Calculations with PBE in the unnamed plane-wave code give the mean nearest-neighbour distance, density of states near the Fermi level, work function and surface energy of the 9 films that contain silicon listed here.

```
crystal          crystal structure    film  mean nearest-neighbour distance (Å)  DOS within 0.2 eV of the Fermi level (states/eV per atom)  work function (eV)  surface energy (J/m²)
Ti2SiGe(110)                  P2/m   4.5 Å                                2.656                                                        0.7                 4.5                   1.18
TaSi2(0001)                 P6_222  11.0 Å                                2.594                                                        0.7                 4.2                   2.37
Mn2SiGe(001)                  P2_1   9.2 Å                                2.351                                                        0.7                 4.2                   1.80
Ba3Al2Si2(010)                Immm   7.7 Å                                2.924                                                        0.7                 3.1                   0.73
ZrTiSi2Ge2(110)               F222  11.0 Å                                2.611                                                        0.5                 3.9                   1.74
NiSi2(110)                fluorite   5.8 Å                                2.338                                                        0.5                 5.0                   1.26
W3MoSi8(010)                  Cmmm  11.8 Å                                2.567                                                        0.5                 4.5                   2.45
Pt2SiGe(010)                Pmc2_1  18.2 Å                                2.429                                                        0.4                 4.6                   1.59
Si5C3(11-20)                   R3m   7.9 Å                                1.854                                                        0.3                 4.7                   1.39
```

On the whole, the crystals whose work function is larger are those whose mean nearest-neighbour distance is smaller. One counterexample is Ti2SiGe(110), whose work function of 4.5 eV is larger than that of TaSi2(0001) (4.2 eV), although its mean nearest-neighbour distance, 2.656 Å, is larger than the 2.594 Å of TaSi2(0001). Of the crystals in the table, Ba3Al2Si2(010) has the largest mean nearest-neighbour distance at 2.924 Å, and Si5C3(11-20) has the smallest, at 1.854 Å.